The following table holds results for 12 point defects in crystals that contain silicon, namely their change in volume per atom and distance to the site's neighbours. These were computed with PET-MAD-S 1.6 in UPET.

| crystal | crystal structure | defect | change in volume (%) | mean distance to neighbours (Å) |
|---|---|---|---|---|
| Si4PbC5 | I-4 | 5% N | −0.6 | 1.96 |
| Si3Ge2C | P3m1 | 25% P | −3.5 | 2.28 |
| MgSi2B2 | Pnnm | 25% N | −8.0 | 1.68 |
| Si3Ge | R3m | Ga-doped, cell of 28 atoms | 0.2 | 2.39 |
| Si3Ge4Sn | Amm2 | 25% Sb, +2.4% biaxial strain in the (001) plane | 4.7 | 2.66 |
| HfPdSi | Pnma | 25% Sc | 0.6 | 3.05 |
| Si2GeC | Cm | 12.5% As | 0.2 | 2.37 |
| Si3Sn | R3m | 14.3% As | −1.9 | 2.43 |
| SiGe2Sn | P3m1 | In-doped, cell of 36 atoms | −0.2 | 2.58 |
| TaSi2 | P6_222 | 11.1% Hf | 1.3 | 2.73 |
| NiSi2 | fluorite | In-doped, cell of 24 atoms | 3.4 | 2.46 |
| ZrTiSi4 | F222 | 6.25% As | 0.6 | 2.94 |

The change in volume per atom ranges from −8.0 % for MgSi2B2 with 25% N to 4.7 % for Si3Ge4Sn with 25% Sb. The distance to the site's neighbours mostly follows the change in volume per atom, so that a larger change in volume per atom tends to come with a larger distance to the site's neighbours. One exception is Si3Ge4Sn with 25% Sb compared with HfPdSi with 25% Sc: its change in volume per atom is larger, 4.7 % against 0.6 %, but its distance to the site's neighbours of 2.66 Å is smaller than the 3.05 Å of HfPdSi with 25% Sc. The comparison of In-doped NiSi2 with ZrTiSi4 with 6.25% As gives a further exception. Although In-doped NiSi2 reaches a larger change in volume per atom of 3.4 %, compared with 0.6 % for ZrTiSi4 with 6.25% As, its distance to the site's neighbours (2.46 Å) is smaller than that of ZrTiSi4 with 6.25% As (2.94 Å).